For 8 crystals that contain bismuth I computed the volume per atom and density with PBE in VASP 6.6.1, and the results are collected in the table below. The mean atomic mass in the table is not a calculated result but follows directly from the formula.

| crystal | volume per atom (Å³) | mean atomic mass (u) | density (g/cm³) |
|---|---|---|---|
| NaHf3NbBi3 (P6/mmm) | 26.1 | 159.79 | 10.2 |
| ReBi2 (Pn-3m) | 35.3 | 201.39 | 9.5 |
| Bi2H3 (P-3m1) | 15.3 | 84.20 | 9.2 |
| Bi6Te (R-3m) | 36.9 | 197.35 | 8.9 |
| InBiSe4 (P-3m1) | 26.6 | 106.61 | 6.7 |
| Zn3Bi2 (R-3m) | 32.6 | 122.82 | 6.3 |
| Sr3HfBi (Cm) | 38.8 | 130.07 | 5.6 |
| Sr2BiC3 (P6/mmm) | 21.3 | 70.04 | 5.5 |

Looking at the volume per atom, the extremes are Sr3HfBi at 38.8 Å³ and Bi2H3 at 15.3 Å³. On the whole, a larger volume per atom goes along with a higher mean atomic mass in this set.

One pair that goes against the trend is Zn3Bi2 and NaHf3NbBi3. The volume per atom is 32.6 Å³ for Zn3Bi2 and 26.1 Å³ for NaHf3NbBi3, while the mean atomic mass is 122.82 u and 159.79 u, so the mean atomic mass of Zn3Bi2 is lower despite its larger volume per atom. NaHf3NbBi3 and InBiSe4 have nearly the same volume per atom (26.1 Å³ and 26.6 Å³), yet their mean atomic mass differs clearly, at 159.79 u and 106.61 u.

PBE usually gives volumes slightly larger than measured, and so densities that are slightly too low.